Computed density and volume per atom for crystals of two elements

The table lists the density and volume per atom of 11 crystals of two elements, calculated with PBE in VASP. Mean atomic mass is included as a quantity fixed by the formula, independent of the calculations.

```
crystal,density (g/cm³),volume per atom (Å³),mean atomic mass (u)
Cr2Cd (antifluorite),5.24,22.9,72
As2F (cubic Laves),5.32,17.6,56
BAs (WC type),5.54,12.8,43
HfF5 (P6/mmm),5.70,13.3,46
Zn3Se (Im-3m),5.71,20.0,69
TaSi3 (F-43m),6.03,18.3,66
ScAg (CsCl type),6.24,20.3,76
TaSi3 (Fm-3m),7.19,15.3,66
TlB (rock salt),10.26,17.4,108
Cu2Au (antifluorite),10.33,17.4,108
CuPt2 (fluorite),15.44,16.3,151
```

The density ranges from 5.24 g/cm³ for Cr2Cd to 15.44 g/cm³ for CuPt2. A higher density is, for the most part, accompanied by a higher mean atomic mass. The tendency does not hold for HfF5 compared with Cr2Cd. Although the density of HfF5 is higher, 5.70 g/cm³ as opposed to 5.24 g/cm³, its mean atomic mass of 46 u is lower than the 72 u of Cr2Cd. In comparison with HfF5, the crystal Cr2Cd has heavier atoms yet a lower density. The reason is the volume per atom: 22.9 Å³ for Cr2Cd and 13.3 Å³ for HfF5.